The table below lists the ionisation energy, minimum direct gap and electron affinity of 7 films that contain sulfur. All values were calculated with LAK in VASP. Keep in mind that the structures were first relaxed with PBE, and only then were the values calculated with another method.

```json
[
  {"crystal": "LaBiS3(11-20)", "crystal structure": "P3m1", "film": "6.9 Å", "ionisation energy (eV)": 5.374, "minimum direct gap (eV)": 2.43, "electron affinity (eV)": 3.01},
  {"crystal": "Pb2SeS(11-20)", "crystal structure": "R-3m", "film": "8.6 Å", "ionisation energy (eV)": 4.870, "minimum direct gap (eV)": 1.76, "electron affinity (eV)": 3.20},
  {"crystal": "CuAgS(010)", "crystal structure": "Cmcm", "film": "3.4 Å", "ionisation energy (eV)": 5.345, "minimum direct gap (eV)": 1.82, "electron affinity (eV)": 3.78},
  {"crystal": "NaYbS2(11-20)", "crystal structure": "R-3m", "film": "7.8 Å", "ionisation energy (eV)": 5.470, "minimum direct gap (eV)": 3.16, "electron affinity (eV)": 2.31},
  {"crystal": "Pb6SeS5(10-10)", "crystal structure": "P-3m1", "film": "11.1 Å", "ionisation energy (eV)": 5.054, "minimum direct gap (eV)": 1.23, "electron affinity (eV)": 3.83},
  {"crystal": "Cd3Se2S(110)", "crystal structure": "Cmc2_1", "film": "4.2 Å", "ionisation energy (eV)": 6.298, "minimum direct gap (eV)": 2.60, "electron affinity (eV)": 3.70},
  {"crystal": "CoSbS(001)", "crystal structure": "P2_13", "film": "8.8 Å", "ionisation energy (eV)": 4.926, "minimum direct gap (eV)": 0.61, "electron affinity (eV)": 4.44}
]
```

As a general tendency, the minimum direct gap is larger where the ionisation energy is higher. Pb6SeS5(10-10) and Pb2SeS(11-20) go against this. With 5.054 eV, Pb6SeS5(10-10) has the higher ionisation energy (for Pb2SeS(11-20) it is 4.870 eV), but the minimum direct gap of Pb6SeS5(10-10), 1.23 eV, is smaller than that of Pb2SeS(11-20), 1.76 eV.